Each row is one of 14 crystals of four elements. The columns give the bulk modulus and volume per atom. These are calculated values (SevenNet-l3i5, SevenNet 0.13.0).

```
crystal      structure  bulk modulus (GPa)  volume per atom (Å³)
Hf2Ta2NbC5        R-3m               280.0                11.788
NbIr2RuO8         Cmm2               226.1                11.248
Zn2Al3GaO8          Cm               184.2                10.357
TaNb5As2P4        Imm2               181.1                16.775
Mn3FeRu2As3       Amm2               175.3                14.238
NiPdPt2Si4          Pm               158.8                14.508
ScInSi2O7           C2               152.7                12.140
HfNbAlC           P3m1               148.6                15.750
La2YAlO6           R-3               141.8                13.362
Sc2TaNbO8           C2               141.2                11.402
Zr4Ti4Ag3Hg       I4mm               102.7                19.692
Zn4TeSeS2         P3m1                55.9                23.443
Sr4Li4Al3Sn       P3m1                23.2                28.329
ZnHgAsBr          P3m1                16.1                28.898
```

Compare the bulk modulus and volume per atom columns. Mostly, where the bulk modulus is higher, the volume per atom is smaller. The trend is not strict. For TaNb5As2P4 the bulk modulus is 181.1 GPa, for Sc2TaNbO8 it is 141.2 GPa. So TaNb5As2P4 has the higher bulk modulus. But the volume per atom of TaNb5As2P4 (16.775 Å³) is larger than that of Sc2TaNbO8 (11.402 Å³). The volume per atom is largest for ZnHgAsBr (28.898 Å³) and smallest for Zn2Al3GaO8 (10.357 Å³).

These calculations do not show whether all of these crystals can be made. Some exist only on paper.